## Table of density of states near the Fermi level and Fermi velocity for crystals that contain titanium

The table lists the density of states near the Fermi level and Fermi velocity of 20 crystals that contain titanium, calculated with LDA in Quantum ESPRESSO. Before these calculations, all structures had been relaxed with PBE. The mean atomic mass is given for reference. It comes from the formula, not from the calculations.

| crystal | structure | mean atomic mass (u) | DOS within 0.2 eV of the Fermi level (states/eV per atom) | mean Fermi velocity (×10⁵ m/s) |
|---|---|---|---|---|
| TiMoC2 | R-3m | 41.96 | 0.34 | 5.2 |
| TiAs | NiAs type | 61.39 | 0.84 | 2.9 |
| TiNbCN | R3m | 41.70 | 0.35 | 6.2 |
| TiIn | R-3m | 81.34 | 1.14 | 2.6 |
| TiNbN2 | R-3m | 42.20 | 0.43 | 7.1 |
| Ti2Ge | R-3m | 56.12 | 0.62 | 1.9 |
| TiTaN2 | R-3m | 64.21 | 0.43 | 7.9 |
| TiW | P2_1/m | 115.85 | 1.24 | 3.2 |
| TiSi | Cmmm | 37.98 | 0.60 | 4.3 |
| TiAs | rock salt | 61.39 | 0.79 | 4.3 |
| Ti3Sn | Cu3Au type | 65.58 | 1.45 | 1.9 |
| TiAs | zinc blende | 61.39 | 1.14 | 2.5 |
| TiCrN2 | P4/mmm | 31.97 | 0.51 | 4.1 |
| HfTiCN | P3m1 | 63.09 | 0.40 | 4.0 |
| TiAl | WC type | 37.42 | 1.27 | 2.9 |
| Ti2CN | R-3m | 30.44 | 0.34 | 5.9 |
| TiW2 | Fmmm | 138.52 | 1.01 | 4.5 |
| TiTaC2 | P4/mmm | 63.21 | 0.30 | 6.7 |
| Ti2C | R-3m | 35.91 | 0.64 | 2.9 |
| TiIn | P4/mmm | 81.34 | 0.88 | 3.4 |

Averaged over the 6 crystals that contain nitrogen, the Fermi velocity is 5.9 ×10⁵ m/s. Over the remaining crystals it is 3.5 ×10⁵ m/s. The density of states near the Fermi level and the Fermi velocity tend to move in opposite directions. Where the density of states near the Fermi level is higher, the Fermi velocity is mostly lower. The tendency does not hold for TiW and Ti2Ge. Although TiW has the higher density of states near the Fermi level, 1.24 states/eV per atom against 0.62 states/eV per atom, its Fermi velocity of 3.2 ×10⁵ m/s is higher than the 1.9 ×10⁵ m/s of Ti2Ge. TiNbN2 also runs against the tendency. Its density of states near the Fermi level is higher than that of TiMoC2 (0.43 states/eV per atom against 0.34 states/eV per atom), yet its Fermi velocity is higher than that of TiMoC2 (7.1 ×10⁵ m/s against 5.2 ×10⁵ m/s).